## The minimum optical phonon frequency and band gap of crystals that contain yttrium from calculations

We use Quantum ESPRESSO 7.5 with PBEsol to calculate the minimum optical phonon frequency and band gap of 7 crystals that contain yttrium. The table shows the results.

| crystal | min. optical phonon at Γ (cm⁻¹) | band gap (eV) |
|---|---|---|
| YSc4N5 (I4/m) | 198.4 | 0.00 |
| Y3AlN4 (P-43m) | 146.6 | 0.67 |
| YScAl2O6 (P-3m1) | 120.9 | 3.91 |
| YRh3C (Pm-3m) | 120.3 | 0.00 |
| YInO3 (P3m1) | 109.7 | 2.00 |
| Sr2YTaO6 (I4/m) | −96.9 | 3.89 |
| Y2Ga3N5 (I4/mmm) | −293.9 | 0.40 |

Sorting the crystals by minimum optical phonon frequency does not bring the band gap into any clear order. At 198.4 cm⁻¹, the minimum optical phonon frequency of YSc4N5 is the highest minimum optical phonon frequency in the table. The lowest minimum optical phonon frequency belongs to Y2Ga3N5, with −293.9 cm⁻¹. When the table gives a negative phonon frequency, we read it as an imaginary frequency. It indicates that the crystal is not stable in the structure we use here.